## Calculated volume per atom, shear modulus and elastic constant C12 of crystals of three elements

The values in the table are not measured but calculated: volume per atom, shear modulus and elastic constant C12 for 11 crystals of three elements, obtained with PET-MAD-S 1.6 in UPET 0.3.1.

\begin{tabular}{lrrrr}
\hline
crystal & structure & volume per atom (Å³) & shear modulus (GPa) & C12 (GPa) \\
\hline
LuB2C2 & P4/mbm & 9.76 & 100.54 & 200.8 \\
Ta2VN3 & P-6m2 & 10.12 & 235.19 & 154.0 \\
MgSiO3 & R-3c & 10.48 & 62.28 & 93.3 \\
Hf2SN2 & P6\_3/mmc & 14.19 & 61.95 & 168.7 \\
HfNbV4 & R-3m & 15.78 & 48.70 & 90.0 \\
LiCuCl2 & P4/mmm & 16.53 & 17.33 & 41.6 \\
Nb2SeS & P-6m2 & 16.59 & 85.49 & 91.2 \\
SrWO4 & I4\_1/amd & 16.93 & 23.70 & 27.7 \\
LiYS2 & R-3m & 20.42 & 31.97 & 29.6 \\
SnPb6S7 & R-3m & 26.51 & 27.45 & 32.0 \\
HgPbTe2 & R-3m & 31.70 & 5.44 & 40.4 \\
\hline
\end{tabular}

If we order the crystals by shear modulus, the volume per atom mostly falls along the list. Check LiYS2 and LiCuCl2 for yourself. LiYS2 has the higher shear modulus (31.97 GPa, against 17.33 GPa for LiCuCl2), yet its volume per atom (20.42 Å³) is larger than that of LiCuCl2 (16.53 Å³).